## Computed values of maximum shift of a host atom and outward shift of the neighbours for point defects in crystals that contain indium

Values of maximum shift of a host atom and outward shift of the neighbours are given for 11 point defects in crystals that contain indium. All were obtained from GFN1-xTB calculations performed with tblite.

| crystal | crystal structure | defect | max. shift of a host atom (Å) | mean outward shift of neighbours (Å) |
|---|---|---|---|---|
| AlGaIn2P4 | R3m | Ga-on-Al antisite, cell of 32 atoms | 0.079 | 0.05 |
| In2AsP | R3m | As-on-P antisite, cell of 28 atoms | 0.051 | 0.05 |
| Ga5InP6 | P3m1 | P-on-Ga antisite (site 4 of 5), cell of 36 atoms | 0.147 | -0.01 |
| Ga3InO6 | Cm | O vacancy (site 1 of 6), cell of 29 atoms | 0.303 | -0.06 |
| InAs | zinc blende | As-on-In antisite, cell of 32 atoms | 0.067 | -0.07 |
| AlInAsP | R3m | P-on-In antisite, cell of 28 atoms | 0.277 | -0.09 |
| Ga5InAs4P2 | Pm | Ga vacancy (site 3 of 5), cell of 23 atoms | 0.177 | -0.11 |
| Ga7InAs8 | Cm | Ga vacancy (site 6 of 7), cell of 31 atoms | 0.188 | -0.14 |
| Al2InP3 | Pmm2 | P vacancy (site 3 of 4), cell of 23 atoms | 0.882 | -0.19 |
| In7As6P | R3 | P-on-In antisite (site 2 of 3), cell of 28 atoms | 0.540 | -0.20 |
| Ga2In2AsN3 | Pm | As vacancy, cell of 31 atoms | 0.506 | -0.24 |

A larger maximum shift of a host atom tends to accompany a smaller outward shift of the neighbours, though not in every case. Although the O vacancy in Ga3InO6 has a larger maximum shift of a host atom than the Ga vacancy in Ga5InAs4P2 (0.303 Å and 0.177 Å), its outward shift of the neighbours of -0.06 Å is larger than the -0.11 Å of the Ga vacancy in Ga5InAs4P2. The P-on-Ga antisite in Ga5InP6 and the As-on-In antisite in InAs also run counter to the tendency. Although the P-on-Ga antisite in Ga5InP6 has the larger maximum shift of a host atom, at 0.147 Å compared with 0.067 Å, its outward shift of the neighbours of -0.01 Å is larger than the -0.07 Å of the As-on-In antisite in InAs.